# Maximum atomic spin moments for a set of crystals that contain manganese

The table lists maximum atomic spin moments for 7 crystals that contain manganese, calculated with revPBE in Quantum ESPRESSO. Structures were relaxed beforehand with PBEsol. The mean atomic mass is taken from the formula, not computed.

```
crystal	structure	mean atomic mass (u)	max. spin moment of an atom (μB)
BaMnSbP	I4/mmm	86	3.14
Mn2FeTe3	R-3c	91	3.08
Mn2CoNi5	Pmmm	58	2.86
SrMn2O3	Cmmm	41	2.85
MnFeNi2	Pmmm	57	2.84
MnCo3Si4	R3	43	0.64
MnFeCo6Si8	R3	43	0.52
```

BaMnSbP has the largest maximum atomic spin moment in the table (3.14 μB), and MnFeCo6Si8 has the smallest maximum atomic spin moment (0.52 μB). Sorting by mean atomic mass roughly sorts by maximum atomic spin moment as well, with larger maximum atomic spin moments mostly among crystals of higher mean atomic mass.

Not every pair fits. Although the mean atomic mass of MnCo3Si4 is higher than that of SrMn2O3 (43 u, 41 u), its maximum atomic spin moment, 0.64 μB, is smaller than the 2.85 μB of SrMn2O3. Mean maximum atomic spin moment: 1.34 μB for the 3 crystals that contain cobalt, 2.98 μB for the remaining ones.